**Calculated density and volume per atom for crystals of two elements**

Here we list density and volume per atom for 10 crystals of two elements. The calculations used AM05 and were run in VASP 6.6.1. Mean atomic mass comes from the chemical formula, not from the calculations.

| crystal | density (g/cm³) | mean atomic mass (u) | volume per atom (Å³) |
|---|---|---|---|
| CuPt (P4/nmm) | 16.30 | 129.3 | 13.2 |
| TaN (rock salt) | 15.50 | 97.5 | 10.4 |
| TaN (NiAs type) | 15.33 | 97.5 | 10.6 |
| PtRh (rock salt) | 15.04 | 149.0 | 16.4 |
| LaRu2 (cubic Laves) | 10.36 | 113.7 | 18.2 |
| TaSe2 (CdI2 type) | 8.40 | 113.0 | 22.3 |
| YSb (rock salt) | 6.10 | 105.3 | 28.7 |
| FeSi2 (P4/mmm) | 5.11 | 37.3 | 12.1 |
| SrMg2 (P6_3/mmc) | 2.37 | 45.4 | 31.9 |
| AlCl (rock salt) | 1.93 | 31.2 | 26.9 |

As a rule of thumb, a larger volume per atom comes with a lower density in this table. Some crystals do not follow it. Compare LaRu2 and FeSi2. LaRu2 has the larger volume per atom, 18.2 Å³ against 12.1 Å³. But its density is higher, 10.36 g/cm³ against 5.11 g/cm³. The atoms of LaRu2 take up more room than those of FeSi2. Yet LaRu2 is the denser one. The reason is mass. The mean atomic mass of LaRu2 is 113.7 u, against 37.3 u for FeSi2.